## Single layers: computed energy above the bulk and mean nearest-neighbour distance

The table lists 19 single layers. For each, the energy above the bulk and mean nearest-neighbour distance come from PET-MAD-S 1.6+D3(BJ) calculations run in UPET 0.3.1.

\begin{tabular}{lrr}
\hline
crystal & energy above the bulk (J/m²) & mean nearest-neighbour distance (Å) \\
\hline
Sn3Se4S2 & 0.301 & 2.6391 \\
PdPt3S8 & 0.476 & 2.3873 \\
Ti2BrN2Cl & 0.285 & 2.1720 \\
Ga2SeS & 0.302 & 2.3958 \\
GeBiTe3 & 0.309 & 2.6718 \\
HfSnSe4 & 0.311 & 2.6856 \\
GaTe & 0.267 & 2.5435 \\
In4Te2SeS & 0.296 & 2.6995 \\
ZnAl2P2I2 & 0.286 & 2.3849 \\
Bi3SbTeSe3S2 & 0.356 & 2.8126 \\
WAsBr & 0.518 & 2.5659 \\
Ga3Te2Se & 0.259 & 2.4980 \\
WMoSe2S2 & 0.452 & 2.4463 \\
In2Te5 & 0.312 & 2.8137 \\
W2MoS6 & 0.501 & 2.4058 \\
Sn2SeS3 & 0.298 & 2.5941 \\
WMo3Se7S & 0.451 & 2.4945 \\
NbReMoS6 & 0.475 & 2.4013 \\
Hf3TiS8 & 0.372 & 2.4817 \\
\hline
\end{tabular}

In this table the mean nearest-neighbour distance and the energy above the bulk show no clear relation. In2Te5 has the largest mean nearest-neighbour distance in the table (2.8137 Å). The smallest mean nearest-neighbour distance belongs to Ti2BrN2Cl (2.1720 Å). Ga2SeS and W2MoS6 show that a similar mean nearest-neighbour distance need not mean a similar energy above the bulk: 2.3958 Å and 2.4058 Å, but 0.302 J/m² and 0.501 J/m².